Calculations with HSE06 in VASP 6.6.1 gave the band gaps of 8 crystals that contain sulfur shown in the table. The calculations use structures previously relaxed with r2SCAN. The column for mean atomic mass is computed from the formula alone.

```json
[
  {"crystal": "MgZn3S4", "structure": "P-43m", "mean atomic mass (u)": 43.59, "band gap (eV)": 3.58},
  {"crystal": "Li3SbS4", "structure": "I-43m", "mean atomic mass (u)": 33.85, "band gap (eV)": 3.01},
  {"crystal": "CuInS2", "structure": "I-42d", "mean atomic mass (u)": 60.62, "band gap (eV)": 1.23},
  {"crystal": "Ag3SCl2", "structure": "Immm", "mean atomic mass (u)": 71.10, "band gap (eV)": 0.00},
  {"crystal": "ZnSn4S5", "structure": "I4/mmm", "mean atomic mass (u)": 70.05, "band gap (eV)": 0.62},
  {"crystal": "InTlAg2S4", "structure": "I-4", "mean atomic mass (u)": 82.90, "band gap (eV)": 0.89},
  {"crystal": "Al2Au2SeS3", "structure": "C2", "mean atomic mass (u)": 77.88, "band gap (eV)": 2.73},
  {"crystal": "Mg3ZnSeS3", "structure": "Pmm2", "mean atomic mass (u)": 39.18, "band gap (eV)": 3.74}
]
```

Of all entries, Mg3ZnSeS3 has the largest band gap, at 3.74 eV, and Ag3SCl2 the smallest, at 0.00 eV. The data show a general tendency for band gap to fall as mean atomic mass rises. InTlAg2S4 and Ag3SCl2 do not follow this tendency. The mean atomic mass of InTlAg2S4 is higher (82.90 u vs. 71.10 u), yet its band gap is larger than that of Ag3SCl2 (0.89 eV vs. 0.00 eV). Another case: Al2Au2SeS3 has a higher mean atomic mass than ZnSn4S5 (77.88 u vs. 70.05 u), while the band gap of Al2Au2SeS3 (2.73 eV) is larger than that of ZnSn4S5 (0.62 eV).